The table lists the electron affinity, ionisation energy, surface energy and minimum direct gap of 9 films with (11-20) faces that contain sulfur, calculated with PBEsol in Quantum ESPRESSO.

```
crystal           crystal structure    film  electron affinity (eV)  ionisation energy (eV)  surface energy (J/m²)  minimum direct gap (eV)
Mg2SeS(11-20)                  R-3m   7.5 Å                    3.65                   5.167                  0.833                     1.52
SnPbTeS(11-20)                  R3m   8.6 Å                    3.71                   4.526                  0.300                     0.93
Pb5Se2S3(11-20)                R-3m   8.5 Å                    3.50                   4.653                  0.360                     1.22
Zn4Te2SeS(11-20)               P3m1  10.2 Å                    3.60                   5.290                  0.231                     1.69
Hg5Se4S(11-20)                  R3m   4.3 Å                    4.24                   5.374                  0.162                     1.13
TlBiS2(11-20)                  R-3m   4.1 Å                    3.12                   4.976                  0.277                     2.03
InTlS2(11-20)              P6_3/mmc   9.6 Å                    3.99                   4.681                  0.448                     0.69
InCuSeS(11-20)                 P3m1   6.0 Å                    4.55                   5.091                  0.352                     0.74
SnPbSeS(11-20)                  R3m  10.5 Å                    3.91                   4.320                  0.411                     0.71
```

In general, the electron affinity is smaller where the minimum direct gap is larger, although the trend is not strict. The tendency does not hold for Hg5Se4S(11-20) compared with SnPbSeS(11-20). Although the minimum direct gap of Hg5Se4S(11-20) is larger, 1.13 eV as opposed to 0.71 eV, its electron affinity of 4.24 eV is larger than the 3.91 eV of SnPbSeS(11-20). Among the crystals listed, InCuSeS(11-20) has the largest electron affinity (4.55 eV) and TlBiS2(11-20) the smallest (3.12 eV).